## Lead-doped crystals: change in volume per atom and distance to the site's neighbours

Calculated change in volume per atom and distance to the site's neighbours for 12 lead-doped crystals are given in the table. The calculations used PET-MAD-S 1.6 as implemented in UPET.

\begin{tabular}{lrrrr}
\hline
crystal & crystal structure & defect & change in volume (\%) & mean distance to neighbours (Å) \\
\hline
Al4NiCuPt2 & Amm2 & Pb-doped, cell of 32 atoms & 4.54 & 2.96 \\
HfTi3N4 & R-3m & Pb-doped, cell of 32 atoms & 4.18 & 2.35 \\
Al3Co & Cu3Au type & Pb-doped, cell of 32 atoms & 3.47 & 2.80 \\
AlCu & C2/m & Pb-doped, cell of 30 atoms & 2.88 & 2.86 \\
Ag2CO3 & P2\_1/m & Pb-doped, cell of 36 atoms & 2.43 & 2.43 \\
InCuO2 & R-3m & Pb-doped, cell of 28 atoms & 2.33 & 2.32 \\
AlOs2W & Heusler & Pb-doped, cell of 32 atoms & 2.14 & 2.75 \\
TiAl6Pt2 & I4/mmm & Pb-doped, cell of 36 atoms & 1.91 & 2.68 \\
Bi2SbSe3 & P-3m1 & Pb-doped, cell of 24 atoms & 1.49 & 3.09 \\
Na3In2Ag & Fd-3m & Pb-doped, cell of 24 atoms & 0.82 & 3.22 \\
Si2GeSn & P-6m2 & Pb-doped, cell of 32 atoms & 0.60 & 2.64 \\
CuSn2Sb3 & Cc & Pb-doped, cell of 36 atoms & 0.48 & 2.95 \\
\hline
\end{tabular}

The distance to the site's neighbours ranges from 2.32 Å for Pb-doped InCuO2 to 3.22 Å for Pb-doped Na3In2Ag. Comparing the change in volume per atom with the distance to the site's neighbours across the table, no consistent relation emerges.